Calculated work function and density of states near the Fermi level of films that contain tungsten

What follows is a table of 8 films that contain tungsten together with their work function and density of states near the Fermi level, each value calculated with PBEsol in VASP. Structural relaxation was carried out earlier with PBE, and the relaxed structures served as input for these calculations.

```
crystal        crystal structure                    film  work function (eV)  DOS within 0.2 eV of the Fermi level (states/eV per atom)
Nb2W5Mo3(100)                  –  8 Å, Nb at the surface               4.017                                                      1.131
TaW2(10-10)                P-3m1                  11.8 Å               4.299                                                      0.682
WMoSi4(100)                 Cmmm                   4.6 Å               4.367                                                      0.743
WMo3Si8(010)                Immm                  11.8 Å               4.507                                                      0.408
TaWN2(11-20)               P-6m2                   8.7 Å               4.524                                                      0.357
WSi2(001)                 I4/mmm                  11.8 Å               4.545                                                      0.531
WMo(001)                    Imma                  18.0 Å               4.789                                                      0.642
WP2(010)                  Cmc2_1                  16.8 Å               4.956                                                      0.332
```

Across the table, crystals with a larger work function mostly have a lower density of states near the Fermi level, although the link is not strict. One exception is WMo(001) compared with WMo3Si8(010). Although the work function of WMo(001) is larger, at 4.789 eV against 4.507 eV, its density of states near the Fermi level of 0.642 states/eV per atom is higher than the 0.408 states/eV per atom of WMo3Si8(010). The 4 crystals that contain molybdenum have a mean density of states near the Fermi level of 0.731 states/eV per atom, while the remaining crystals average 0.476 states/eV per atom.